This entry collects mean nearest-neighbour distance, density and density of states near the Fermi level of 9 crystals of space group I4/mmm that contain nickel. We calculated everything with r2SCAN+rVV10, using VASP.

| crystal | mean nearest-neighbour distance (Å) | density (g/cm³) | DOS within 0.2 eV of the Fermi level (states/eV per atom) |
|---|---|---|---|
| LaNi2Ge2 | 2.54 | 7.76 | 0.7 |
| YbNi2Ge2 | 2.48 | 9.24 | 0.6 |
| Ni2RuSi6 | 2.34 | 5.28 | 0.3 |
| HfNi2Si2 | 2.37 | 8.83 | 0.5 |
| Ni2IrSi6 | 2.35 | 6.46 | 0.2 |
| CoNi2Si6 | 2.30 | 5.03 | 0.1 |
| Al2Ni | 2.53 | 4.80 | 0.3 |
| Ni | 2.41 | 9.25 | 1.0 |
| NiCu2 | 2.48 | 9.39 | 0.6 |

Of all crystals in the table, NiCu2 has the highest density (9.39 g/cm³) and Al2Ni the lowest density (4.80 g/cm³). On the whole, crystals with a higher density also have a higher density of states near the Fermi level, though not every pair follows this. Compare YbNi2Ge2 with LaNi2Ge2: density is 9.24 g/cm³ and 7.76 g/cm³, density of states near the Fermi level is 0.6 states/eV per atom and 0.7 states/eV per atom. So YbNi2Ge2 has the higher density but the lower density of states near the Fermi level.